# Calculated minimum direct gap and effective electron mass for crystals of space group P-3m1

The values in this table are minimum direct gap and effective electron mass for 9 crystals of space group P-3m1, calculated in VASP 6.6.1 at the LAK level. All structures used here come from an earlier relaxation with PBEsol. The mean atomic mass in the table is not a calculated result. It follows directly from the formula.

```
crystal     minimum direct gap (eV)  electron mass (mₑ)  mean atomic mass (u)
Ga2InBiO6                       2.5                0.28                    56
BaSr2Sn3O9                      2.8                0.24                    54
YGa2InO6                        3.1                0.34                    44
LuGa2InO6                       3.1                0.32                    53
AlGa2InO6                       3.2                0.29                    38
ScGa2InO6                       3.2                0.34                    40
K3NaCr2O8                       3.3                5.16                    27
ScAl2InO6                       4.1                0.47                    31
BaSr2Hf3O9                      4.8                0.49                    66
```

In most cases, a crystal whose minimum direct gap is larger also has an effective electron mass that is larger. The trend does not hold everywhere. AlGa2InO6 has a larger minimum direct gap than YGa2InO6 (3.2 eV vs. 3.1 eV), and still its effective electron mass (0.29 mₑ) is smaller than that of YGa2InO6 (0.34 mₑ). At the top end of the minimum direct gap column sits BaSr2Hf3O9 with 4.8 eV. At the bottom end sits Ga2InBiO6 with 2.5 eV.